# Crystals of space group C2/m: bulk modulus and Young's modulus

Tabulated are calculated bulk modulus and Young's modulus (PBEsol, the unnamed code) for 15 crystals of space group C2/m.

| crystal | bulk modulus (GPa) | Young's modulus (GPa) |
|---|---|---|
| K2BiSbTe4 | 28.10 | 40.29 |
| GaInS3 | 63.15 | 54.38 |
| Mg2Nb2O7 | 107.33 | 90.10 |
| HfGeO4 | 149.81 | 93.02 |
| LaGa2Ag3O6 | 123.89 | 103.31 |
| Sc2InCu3O6 | 142.19 | 111.60 |
| Na2HfZnO4 | 107.63 | 146.02 |
| Sr4MnPdO6 | 107.14 | 155.66 |
| Al2CuRh | 153.49 | 158.09 |
| Na2Al3AgO6 | 146.84 | 182.04 |
| Al5Cu3Ru2 | 162.26 | 202.91 |
| Sc3Ga4InO12 | 188.03 | 209.90 |
| SrZrNi4P4 | 155.70 | 225.19 |
| TiMo6 | 253.29 | 277.92 |
| WMo2N3 | 391.57 | 606.79 |

WMo2N3 has the highest bulk modulus (391.57 GPa), K2BiSbTe4 the lowest (28.10 GPa). Young's modulus and bulk modulus tend to increase together across the table. Compared with HfGeO4, Sr4MnPdO6 has a higher Young's modulus, 155.66 GPa against 93.02 GPa, but a lower bulk modulus, 107.14 GPa against 149.81 GPa.

These calculations leave open whether all crystals can be made, and some are known only on paper.